# The ionisation energy, electron affinity and minimum direct gap of films that contain aluminium from calculation

For 10 films that contain aluminium, the ionisation energy, electron affinity and minimum direct gap were computed with SIESTA using revPBE. The values are collected in the table below. Relaxation of the crystal structures had been carried out with PBE before the present calculations.

| crystal | crystal structure | film | ionisation energy (eV) | electron affinity (eV) | minimum direct gap (eV) |
|---|---|---|---|---|---|
| LiAlO2(11-20) | R-3m | 5.7 Å | 5.86 | 2.23 | 3.63 |
| Al2Ga3P5(11-20) | R3m | 3.9 Å | 5.56 | 3.44 | 2.23 |
| Al2O3(0001) | R-3c | 4.4 Å | 5.55 | 2.06 | 3.50 |
| Al2GaAs3(100) | I-4m2 | 4.1 Å | 5.29 | 3.38 | 1.98 |
| Al4GaAs2P3(100) | Imm2 | 5.9 Å | 5.26 | 4.86 | 0.61 |
| Al3GaPN3(11-20) | P3m1 | 6.6 Å | 4.81 | 3.51 | 1.30 |
| AlGa2Sb2As(11-20) | P3m1 | 8.6 Å | 4.58 | 3.64 | 1.04 |
| CaAl2SiPb(11-20) | P3m1 | 8.7 Å | 3.34 | 3.10 | 0.44 |
| BaAl2Si2(010) | Pnma | 8.5 Å | 3.26 | 2.79 | 0.55 |
| Sc2AlN3(001) | Immm | 9.2 Å | 2.78 | 1.81 | 1.06 |

Within this set, LiAlO2(11-20) shows the largest minimum direct gap and CaAl2SiPb(11-20) the smallest. The table shows a general tendency for the ionisation energy to rise with the minimum direct gap, even if individual crystals depart from it. A comparison of Sc2AlN3(001) with Al4GaAs2P3(100) runs the other way. With 1.06 eV against 0.61 eV, the minimum direct gap of Sc2AlN3(001) is larger, while its ionisation energy, 2.78 eV against 5.26 eV, is lower. The crystals AlGa2Sb2As(11-20) and Sc2AlN3(001) have nearly the same minimum direct gap (1.04 eV and 1.06 eV), yet they differ clearly in ionisation energy, with 4.58 eV and 2.78 eV.